# Density of states near the Fermi level, bulk modulus and elastic constant C44 in crystals of three elements

What follows is a table of density of states near the Fermi level, bulk modulus and elastic constant C44 for 12 crystals of three elements, all of it calculated with r2SCAN in the unnamed plane-wave code.

| crystal | DOS within 0.2 eV of the Fermi level (states/eV per atom) | bulk modulus (GPa) | C44 (GPa) |
|---|---|---|---|
| Li3CrS4 (P-43m) | 0.4 | 12.67 | 2.8 |
| LiSc2Rh (Heusler) | 0.6 | 90.08 | 20.8 |
| MnNiSn (P6_3/mmc) | 0.6 | 108.16 | 42.0 |
| TaAl2Rh (P4/mmm) | 0.5 | 183.60 | 118.6 |
| Ti3Co4Rh (R-3m) | 0.7 | 210.93 | 56.7 |
| ZrNbN (P3m1) | 0.3 | 211.58 | 94.6 |
| VSiC2 (P3m1) | 0.4 | 218.42 | 74.1 |
| Hf2TiC3 (P-3m1) | 0.1 | 247.05 | 191.9 |
| TaCuW2 (P4mm) | 0.4 | 250.96 | 110.0 |
| ZrV3N4 (Pm-3m) | 0.8 | 300.80 | 140.6 |
| HfTa3C4 (Pm-3m) | 0.3 | 316.90 | 203.1 |
| TiTaN2 (P-6m2) | 0.4 | 320.17 | 123.3 |

- The bulk modulus and the elastic constant C44 largely move in step: the higher the one, the higher the other, as a rule.
- The tendency does not hold for VSiC2 compared with TaAl2Rh. Although the bulk modulus of VSiC2 is higher (218.42 GPa against 183.60 GPa), its elastic constant C44, 74.1 GPa, is lower than the 118.6 GPa of TaAl2Rh.
- Likewise, TiTaN2 has a higher bulk modulus than Hf2TiC3 (320.17 GPa and 247.05 GPa), while the elastic constant C44 of TiTaN2, 123.3 GPa, is lower than the 191.9 GPa of Hf2TiC3.